UPET was used with PET-MAD-S 1.6 to calculate the formation energy and volume per atom of the 9 crystals of space group I-42m that contain nitrogen tabulated below. Please note that the mean atomic mass is fixed by the formula alone and is not one of the calculated quantities.

```
crystal    formation energy (eV/atom)  mean atomic mass (u)  volume per atom (Å³)
Al2GaBN4                        −1.16                  23.8                   9.3
Al2GaAsN4                       −0.58                  31.8                  11.6
Al2GaInN4                       −0.98                  36.8                  11.8
AlIn2BN4                        −0.47                  40.4                  11.3
ScAlIn2N4                       −0.89                  44.7                  13.9
AlGaIn2N4                       −0.58                  47.8                  13.1
AlIn2AsN4                       −0.10                  48.4                  14.0
YAlIn2N4                        −0.83                  50.2                  14.7
Ga4AsPN2                        −0.28                  51.6                  16.0
```

Crystals with a higher mean atomic mass generally also have a larger volume per atom, although the pattern is not without exceptions. AlIn2BN4 and Al2GaAsN4 go against this tendency. The mean atomic mass of AlIn2BN4 is higher (40.4 u compared with 31.8 u), but its volume per atom, at 11.3 Å³, is smaller than the 11.6 Å³ of Al2GaAsN4.